Computed formation energy and volume per atom of crystals that contain selenium

For 14 crystals that contain selenium, the table reports the formation energy and volume per atom. These are calculated values: the unnamed code was used with PBE+D3(BJ) throughout. The mean atomic mass needs no calculation. It is given by the formula of each crystal.

```json
[
  {"crystal": "Zr4Se3S5", "structure": "Pm", "formation energy (eV/atom)": -1.55, "mean atomic mass (u)": 64, "volume per atom (Å³)": 22.876},
  {"crystal": "TiSeS", "structure": "R3m", "formation energy (eV/atom)": -1.14, "mean atomic mass (u)": 53, "volume per atom (Å³)": 19.780},
  {"crystal": "WMo3Se2S6", "structure": "Pm", "formation energy (eV/atom)": -0.91, "mean atomic mass (u)": 68, "volume per atom (Å³)": 17.956},
  {"crystal": "MoSeS", "structure": "P-6m2", "formation energy (eV/atom)": -0.84, "mean atomic mass (u)": 69, "volume per atom (Å³)": 18.462},
  {"crystal": "Si2SeS3", "structure": "Cm", "formation energy (eV/atom)": -0.65, "mean atomic mass (u)": 39, "volume per atom (Å³)": 24.756},
  {"crystal": "TiMoTe2Se2", "structure": "P3m1", "formation energy (eV/atom)": -0.61, "mean atomic mass (u)": 93, "volume per atom (Å³)": 22.656},
  {"crystal": "TaFeSe4", "structure": "Cm", "formation energy (eV/atom)": -0.56, "mean atomic mass (u)": 92, "volume per atom (Å³)": 19.722},
  {"crystal": "GaInSe2", "structure": "P3m1", "formation energy (eV/atom)": -0.49, "mean atomic mass (u)": 86, "volume per atom (Å³)": 26.779},
  {"crystal": "Ta2Te3Se", "structure": "P3m1", "formation energy (eV/atom)": -0.43, "mean atomic mass (u)": 137, "volume per atom (Å³)": 24.214},
  {"crystal": "PtTeSe", "structure": "P-3m1", "formation energy (eV/atom)": -0.36, "mean atomic mass (u)": 134, "volume per atom (Å³)": 21.774},
  {"crystal": "TaSe2", "structure": "Pa-3", "formation energy (eV/atom)": -0.35, "mean atomic mass (u)": 113, "volume per atom (Å³)": 21.105},
  {"crystal": "ScAs3Te2Se", "structure": "R3m", "formation energy (eV/atom)": -0.25, "mean atomic mass (u)": 86, "volume per atom (Å³)": 23.615},
  {"crystal": "Sb3AsTe2Se3S", "structure": "Cm", "formation energy (eV/atom)": -0.14, "mean atomic mass (u)": 96, "volume per atom (Å³)": 27.068},
  {"crystal": "ReTeSe", "structure": "P-6m2", "formation energy (eV/atom)": 0.07, "mean atomic mass (u)": 131, "volume per atom (Å³)": 21.559}
]
```

Looking at the formation energy and the mean atomic mass side by side, the two tend to rise together. Not every pair follows the trend. Sb3AsTe2Se3S, whose formation energy is higher than that of Ta2Te3Se (−0.14 eV/atom versus −0.43 eV/atom), has a mean atomic mass of 96 u, which is lower than the 137 u found for Ta2Te3Se. The mean formation energy is −0.29 eV/atom for the 6 crystals that contain tellurium and −0.81 eV/atom for all the others.